## Table of lattice parameter c and shear modulus for crystals of space group Pmn2_1 that contain nitrogen

Listed are 9 crystals of space group Pmn2_1 that contain nitrogen with their lattice parameter c and shear modulus, as calculated by MACE-MPA-0 in MACE.

| crystal | c (Å) | shear modulus (GPa) |
|---|---|---|
| Ga2PN | 5.8054 | 36 |
| ZrHfCN | 5.5621 | 147 |
| Al2PN | 5.5432 | 50 |
| HfTaN | 5.4342 | 97 |
| ZrHfN | 5.2452 | 86 |
| HfTiN | 5.0603 | 96 |
| ZrRuN | 5.0107 | 48 |
| ScInN2 | 5.0028 | 43 |
| ZrVN | 4.9420 | 62 |

- Of the crystals listed, ZrHfCN has the highest shear modulus, at 147 GPa, and Ga2PN the lowest, at 36 GPa.
- A clear connection between the shear modulus and the lattice parameter c is not apparent in these data.
- Among the 4 crystals that contain hafnium, the shear modulus averages 106 GPa, against 48 GPa among the others.